Using PBEsol as implemented in VASP 6.6.1, the elastic constant C11, density of states near the Fermi level and elastic constant C13 were calculated for 9 crystals of space group P3m1. The results are shown below.

| crystal | C11 (GPa) | DOS within 0.2 eV of the Fermi level (states/eV per atom) | C13 (GPa) |
|---|---|---|---|
| Ti2TaW3 | 328 | 1.1 | 167 |
| TiTaMoP3 | 268 | 0.4 | 160 |
| TiMoN | 459 | 0.4 | 159 |
| WSi3C4 | 459 | 0.2 | 90 |
| InCuAg2 | 130 | 0.3 | 76 |
| Ge2PbC3 | 298 | 0.2 | 56 |
| ZnCdNF | 122 | 0.2 | 53 |
| Ga2BSb3 | 112 | 0.0 | 32 |
| GaInBi2 | 61 | 0.1 | 22 |

On the whole, a higher elastic constant C13 goes with a higher density of states near the Fermi level in this table. A case that runs against it is WSi3C4, whose elastic constant C13 of 90 GPa exceeds the 76 GPa of InCuAg2, while its density of states near the Fermi level of 0.2 states/eV per atom is lower than the value for InCuAg2, 0.3 states/eV per atom.

Of the crystals in the table, 3 contain titanium. Their mean density of states near the Fermi level is 0.6 states/eV per atom, compared with 0.2 states/eV per atom for all the others. Looking down the density of states near the Fermi level column, the largest value belongs to Ti2TaW3 (1.1 states/eV per atom) and the smallest to Ga2BSb3 (0.0 states/eV per atom).